Calculated maximum atomic spin moments for crystals that contain chromium

Entries: 14 crystals that contain chromium. Columns: maximum atomic spin moments, as calculated with LAK in VASP 6.6.1. These calculations use structures previously relaxed with PBEsol. The mean atomic mass is not a calculated result. It follows from the formula.

| crystal | mean atomic mass (u) | max. spin moment of an atom (μB) |
|---|---|---|
| TiCrWN3 (P-3m1) | 54.3 | 2.52 |
| CrGaF5 (Immm) | 31.0 | 3.75 |
| CrB2 (P6/mmm) | 24.5 | 2.23 |
| CrAgS2 (R3m) | 56.0 | 3.00 |
| Ti3Cr2N5 (C2/m) | 31.8 | 2.50 |
| Zr2Ta3CrN6 (P3m1) | 71.8 | 2.70 |
| TiTaCrN3 (P-3m1) | 53.8 | 2.49 |
| CrWS6 (P4/nmm) | 53.5 | 1.58 |
| CrCoGe (P6_3/mmc) | 61.2 | 2.73 |
| CuCrO2 (C2/m) | 36.9 | 2.82 |
| HfCrO2 (P321) | 65.6 | 3.08 |
| Cr3MoO8 (P2/m) | 31.7 | 2.56 |
| Cr2Co2SiGe (P-3m1) | 53.8 | 2.76 |
| TaCrN2 (P-6) | 65.2 | 1.96 |

The maximum atomic spin moment spans 1.58 μB (CrWS6) to 3.75 μB (CrGaF5). This table shows no consistent relation between the maximum atomic spin moment and the mean atomic mass.